This table covers 8 point defects in crystals that contain zirconium. For each, the substitution energy, density of states near the Fermi level and distance to the site's neighbours were computed with PBEsol. VASP 6.6.1 was used.

| crystal | crystal structure | defect | substitution energy (eV) | DOS within 0.4 eV of the Fermi level (states/eV per atom) | mean distance to neighbours (Å) |
|---|---|---|---|---|---|
| Zr4Ni2N | Fd-3m | Sn-doped, cell of 28 atoms | -0.4 | 0.928 | 2.653 |
| Zr2N | P4_2/mnm | Se-doped, cell of 24 atoms | 3.1 | 0.493 | 2.497 |
| Zr2Hf2CN3 | R-3m | Sn-doped, cell of 32 atoms | 6.3 | 0.292 | 2.377 |
| ZrTa2C3 | P-3m1 | B-doped, cell of 36 atoms | 0.5 | 0.274 | 2.304 |
| ZrHf2CN2 | I4/mmm | Ti-doped, cell of 30 atoms | 0.1 | 0.232 | 2.235 |
| ZrTi4N5 | I4/m | O-doped, cell of 30 atoms | -1.6 | 0.432 | 2.236 |
| ZrAl3 | Cu3Au type | Nb-doped, cell of 32 atoms | 1.0 | 0.455 | 2.847 |
| ZrN | rock salt | As-doped, cell of 32 atoms | 4.9 | 0.321 | 2.485 |

On the whole, the distance to the site's neighbours is larger in crystals whose density of states near the Fermi level is higher. The trend is not without exceptions. O-doped ZrTi4N5 is an exception. Its density of states near the Fermi level is higher than that of Sn-doped Zr2Hf2CN3 (0.432 states/eV per atom against 0.292 states/eV per atom). Yet its distance to the site's neighbours, 2.236 Å, is smaller than that of Sn-doped Zr2Hf2CN3, 2.377 Å. The distance to the site's neighbours ranges from 2.235 Å for Ti-doped ZrHf2CN2 to 2.847 Å for Nb-doped ZrAl3. Averaged over the 3 crystals that contain carbon, the distance to the site's neighbours is 2.305 Å. Averaged over the others, it is 2.544 Å. The defect energies are for neutral defects, with atoms exchanged with the pure elements.